Formation energy and band gap across a set of crystals that contain oxygen

The table covers 9 crystals that contain oxygen. For each one it lists the formation energy and band gap, as calculated in SIESTA 5.4.2 with PBEsol.

| crystal | structure | formation energy (eV/atom) | band gap (eV) |
|---|---|---|---|
| Ba3Au2O6 | I4/mmm | -1.60 | 0.00 |
| Ba2NbSbO6 | P4/mmm | -2.58 | 0.00 |
| ZrNbGe2O6 | P4/mmm | -2.02 | 0.00 |
| BaSrNb2O6 | Fm-3m | -3.06 | 0.00 |
| TiVO4 | P-42_1m | -2.88 | 0.00 |
| NaNb4O5F | P4/mmm | -2.43 | 0.00 |
| Na4SrCO | P-6m2 | 0.07 | 0.00 |
| MnIn2O4 | spinel | -1.57 | 0.23 |
| TaAlO4 | Cmc2_1 | -2.82 | 3.17 |

The highest formation energy in the table belongs to Na4SrCO, at 0.07 eV/atom, and the lowest to BaSrNb2O6, at -3.06 eV/atom. The band gap and the formation energy of these crystals do not follow each other in any clear way.